The table below lists the defect formation energy and outward shift of the neighbours of 18 point defects in crystals that contain oxygen, as calculated with MACE-MPA-0 in MACE.

| crystal | crystal structure | defect | defect formation energy (eV) | mean outward shift of neighbours (Å) |
|---|---|---|---|---|
| SiGeO4 | Cmmm | Si-on-Ge antisite, −2.25% biaxial strain in the (001) plane, cell of 24 atoms | -3.171 | -0.07 |
| NaInSO | Pmm2 | In-on-Na antisite, cell of 32 atoms | 1.499 | -0.14 |
| BeO | P4_2/mnm | Be vacancy, cell of 31 atoms | 2.337 | 0.14 |
| Si3GeO8 | P1 | Ge-on-Si antisite (site 2 of 3), cell of 24 atoms | 3.619 | 0.10 |
| Li2TaNbO6 | R3 | Li vacancy (site 1 of 2), cell of 39 atoms | 3.776 | 0.09 |
| Ti3GeO8 | Cm | O vacancy (site 6 of 8), cell of 35 atoms | 3.915 | 0.21 |
| ScInCdO4 | R3m | Cd vacancy, cell of 27 atoms | 3.986 | 0.08 |
| MgGeO3 | C2/m | O vacancy (next to 3 Ge and 1 Mg), cell of 29 atoms | 4.317 | -0.05 |
| Al2O3 | C2/m | Al vacancy (4-fold site), cell of 29 atoms | 4.394 | 0.12 |
| MgO | rock salt | Mg vacancy, cell of 53 atoms | 5.119 | 0.12 |
| MgZn3O4 | Amm2 | O vacancy (next to 2 Mg and 2 Zn), cell of 31 atoms | 5.291 | -0.15 |
| ScAlO3 | R3c | O vacancy, cell of 69 atoms | 5.454 | 0.19 |
| Ba2ZrHfO6 | P4/mmm | O vacancy (next to 1 Hf and 1 Zr), cell of 29 atoms | 6.319 | 0.04 |
| Mg3ZnO4 | Pm | O vacancy (site 3 of 4), cell of 31 atoms | 6.762 | -0.05 |
| LiLa4AuO8 | Cmmm | Au-on-La antisite (site 2 of 2), cell of 28 atoms | 8.613 | -0.03 |
| Al3InO6 | Cm | Al vacancy (site 1 of 3), cell of 29 atoms | 10.905 | 0.25 |
| Ta2O5 | Cmmm | Ta vacancy, cell of 27 atoms | 13.097 | -0.12 |
| Ba2SrTi3O9 | P4mm | Ti vacancy (site 2 of 3), cell of 29 atoms | 13.714 | 0.13 |

Of the crystals listed, the Al vacancy in Al3InO6 has the largest outward shift of the neighbours (0.25 Å), while the O vacancy in MgZn3O4 has the smallest outward shift of the neighbours (-0.15 Å). No clear relation between the outward shift of the neighbours and the defect formation energy can be seen in this table. Neutral defects are considered, and the energies are referred to the pure elements as the source and sink of atoms.